### Calculated density, Drude plasma energy and basal-plane product of resistivity and mean free path for crystals that contain tantalum

The table lists density, Drude plasma energy and basal-plane product of resistivity and mean free path for 16 crystals that contain tantalum, calculated at the PBEsol level with the unnamed code.

| crystal | structure | density (g/cm³) | Drude plasma energy (eV) | basal-plane product of resistivity and mean free path (×10⁻¹⁶ Ω m²) |
|---|---|---|---|---|
| TaAl3Cu2 | P4mm | 7.46 | 5.661 | 9.05 |
| TaAl2 | I4/mmm | 7.95 | 6.210 | 9.30 |
| TaGe | P6_3/mmc | 9.81 | 4.787 | 13.34 |
| TaV2MoGe2 | P4mm | 9.94 | 3.795 | 9.53 |
| TiTa2VC2 | P3m1 | 10.60 | 2.942 | 13.20 |
| ZrTaCN | P4/mmm | 10.83 | 7.680 | 7.86 |
| HfTaNb2C2 | P3m1 | 11.10 | 3.095 | 15.45 |
| Ta2Al3Pt | R-3m | 11.54 | 3.906 | 16.53 |
| TaNbN2 | P-3m1 | 11.80 | 4.596 | 15.02 |
| TaMoCN | R3m | 11.83 | 5.660 | 7.12 |
| TaNbN2 | P4/mmm | 11.95 | 10.246 | 4.63 |
| TaMoCN | P4/mmm | 12.13 | 8.218 | 4.44 |
| TaMoN2 | P-6m2 | 12.31 | 5.421 | 9.11 |
| TaV | P4/nmm | 12.52 | 7.307 | 4.28 |
| TaNb | P4/mmm | 12.92 | 7.938 | 4.41 |
| TaRhW2 | P4/mmm | 17.20 | 6.357 | 6.30 |

Among these crystals, the largest basal-plane product of resistivity and mean free path belongs to Ta2Al3Pt and the smallest basal-plane product of resistivity and mean free path to TaV. Crystals with a higher Drude plasma energy mostly have a smaller basal-plane product of resistivity and mean free path, though not without exception. Compare Ta2Al3Pt with TiTa2VC2: the Drude plasma energy is 3.906 eV against 2.942 eV, while the basal-plane product of resistivity and mean free path is 16.53 ×10⁻¹⁶ Ω m² against 13.20 ×10⁻¹⁶ Ω m², so the basal-plane product of resistivity and mean free path of Ta2Al3Pt is larger despite its higher Drude plasma energy.